### Computed mean nearest-neighbour distance, maximum zone-centre phonon frequency without LO shift and minimum optical phonon frequency, crystals of four elements

Below are 10 crystals of four elements with their mean nearest-neighbour distance, maximum zone-centre phonon frequency without LO shift and minimum optical phonon frequency, all calculated with SevenNet-l3i5 using SevenNet.

```
crystal     structure  mean nearest-neighbour distance (Å)  max. phonon at Γ, no LO shift (cm⁻¹)  min. optical phonon at Γ (cm⁻¹)
NaAlSiO4         P6_3                               1.7634                                  1103                            -60.1
LaLuAl2O6      P2_1/c                               1.8692                                   819                            -89.6
LiScZr2O6       I-42m                               2.1699                                   813                           -236.4
Mg2Sc3AlO8       R-3m                               2.0076                                   625                            127.1
Lu2YAlO6       P4/mmm                               2.2538                                   593                           -254.9
Nb7WCN5          Amm2                               2.1795                                   572                             74.7
Ca2NiCuO6      P4/mmm                               2.0501                                   553                            -85.0
Al8Cu2PtRu         C2                               2.5458                                   352                             62.6
LiDy4Cd2Re       R-3m                               2.9769                                   254                             22.4
ScZn2AuPd4       R-3m                               2.7048                                   214                             30.2
```

At 2.9769 Å, the mean nearest-neighbour distance of LiDy4Cd2Re is the largest. At 1.7634 Å, that of NaAlSiO4 is the smallest. As a tendency, the mean nearest-neighbour distance is smaller where the maximum zone-centre phonon frequency without LO shift is higher. Lu2YAlO6 and Ca2NiCuO6 go against it. Although the maximum zone-centre phonon frequency without LO shift of Lu2YAlO6 (593 cm⁻¹) is higher than that of Ca2NiCuO6 (553 cm⁻¹), its mean nearest-neighbour distance (2.2538 Å) is larger than the 2.0501 Å of Ca2NiCuO6.

The table lists imaginary phonon frequencies as negative numbers. A structure with an imaginary frequency is not stable in this form. These results say nothing about whether each crystal can be made. Some exist only on paper.